# Density of states near the Fermi level and surface energy of films with (100) faces that contain arsenic

For 13 films with (100) faces that contain arsenic, the table gives the density of states near the Fermi level and surface energy as PBEsol calculations in GPAW yield them.

```json
[
  {"crystal": "SrCu2As2(100)", "crystal structure": "I4/mmm", "film": "4.1 Å", "DOS within 0.2 eV of the Fermi level (states/eV per atom)": 0.459, "surface energy (J/m²)": 0.9},
  {"crystal": "BaCu2As2(100)", "crystal structure": "I4/mmm", "film": "10.5 Å", "DOS within 0.2 eV of the Fermi level (states/eV per atom)": 0.517, "surface energy (J/m²)": 0.9},
  {"crystal": "CaCoAgAs2(100)", "crystal structure": "I-4m2", "film": "4.1 Å", "DOS within 0.2 eV of the Fermi level (states/eV per atom)": 0.609, "surface energy (J/m²)": 0.7},
  {"crystal": "GaMoAs(100)", "crystal structure": "I4mm", "film": "8.2 Å", "DOS within 0.2 eV of the Fermi level (states/eV per atom)": 0.628, "surface energy (J/m²)": 2.1},
  {"crystal": "Mo2AsP(100)", "crystal structure": "Pmn2_1", "film": "9.8 Å", "DOS within 0.2 eV of the Fermi level (states/eV per atom)": 0.637, "surface energy (J/m²)": 2.0},
  {"crystal": "BaNi2As2(100)", "crystal structure": "I4/mmm", "film": "12.2 Å", "DOS within 0.2 eV of the Fermi level (states/eV per atom)": 0.668, "surface energy (J/m²)": 0.8},
  {"crystal": "BaCoNiAs2(100)", "crystal structure": "I-4m2", "film": "7.9 Å", "DOS within 0.2 eV of the Fermi level (states/eV per atom)": 0.675, "surface energy (J/m²)": 0.8},
  {"crystal": "In3AsP2(100)", "crystal structure": "I4/mmm", "film": "5.9 Å", "DOS within 0.2 eV of the Fermi level (states/eV per atom)": 0.750, "surface energy (J/m²)": 0.8},
  {"crystal": "MoAs2(100)", "crystal structure": "I4/mmm", "film": "8.4 Å", "DOS within 0.2 eV of the Fermi level (states/eV per atom)": 0.785, "surface energy (J/m²)": 1.1},
  {"crystal": "Cu2As(100)", "crystal structure": "P4/nmm", "film": "3.7 Å", "DOS within 0.2 eV of the Fermi level (states/eV per atom)": 0.794, "surface energy (J/m²)": 0.9},
  {"crystal": "Ba3LaAs2(100)", "crystal structure": "Immm", "film": "7.0 Å", "DOS within 0.2 eV of the Fermi level (states/eV per atom)": 0.833, "surface energy (J/m²)": 0.5},
  {"crystal": "SrRu2As2(100)", "crystal structure": "I4/mmm", "film": "4.2 Å", "DOS within 0.2 eV of the Fermi level (states/eV per atom)": 0.847, "surface energy (J/m²)": 1.5},
  {"crystal": "Mn2As(100)", "crystal structure": "P4/nmm", "film": "3.6 Å", "DOS within 0.2 eV of the Fermi level (states/eV per atom)": 0.924, "surface energy (J/m²)": 1.7}
]
```

In this set, the surface energy does not follow the density of states near the Fermi level in any recognizable way. At the top of the range in density of states near the Fermi level stands Mn2As(100) with 0.924 states/eV per atom. At the bottom stands SrCu2As2(100) with 0.459 states/eV per atom.